**Calculated maximum atomic spin moment and surface energy of films that contain nickel**

For 10 films that contain nickel, the maximum atomic spin moment and surface energy were calculated with PBEsol using VASP 6.6.1, and the results are given in the following table.

| crystal | crystal structure | film | max. spin moment of an atom (μB) | surface energy (J/m²) |
|---|---|---|---|---|
| Mn2CoNi(110) | P4/mmm | 8.1 Å | 3.448 | 2.4 |
| AlCo2Ni(100) | I4/mmm | 7.0 Å | 1.372 | 2.6 |
| Fe5Ni(010) | Cmmm | 7.8 Å | 2.726 | 2.7 |
| CoNiCu(010) | Imm2 | 5.3 Å | 1.840 | 2.5 |
| NiWO4(001) | P2/c | 7.3 Å | 1.518 | 1.4 |
| Fe2Co3Ni(110) | Pmm2 | 8.1 Å | 2.737 | 2.5 |
| FeNiB2(010) | P2_1/m | 6.0 Å | 1.266 | 3.3 |
| CoNi2(0001) | CdI2 type | 6.0 Å | 1.751 | 2.2 |
| CoNi2Pd2(110) | I4mm | 3.7 Å | 1.988 | 2.2 |
| Co2NiPd(110) | Pmmm | 8.3 Å | 1.863 | 2.0 |

The largest maximum atomic spin moment in the table was that of Mn2CoNi(110) (3.448 μB), and the smallest was that of FeNiB2(010) (1.266 μB). Knowing the surface energy of a crystal in this table gave little indication of its maximum atomic spin moment.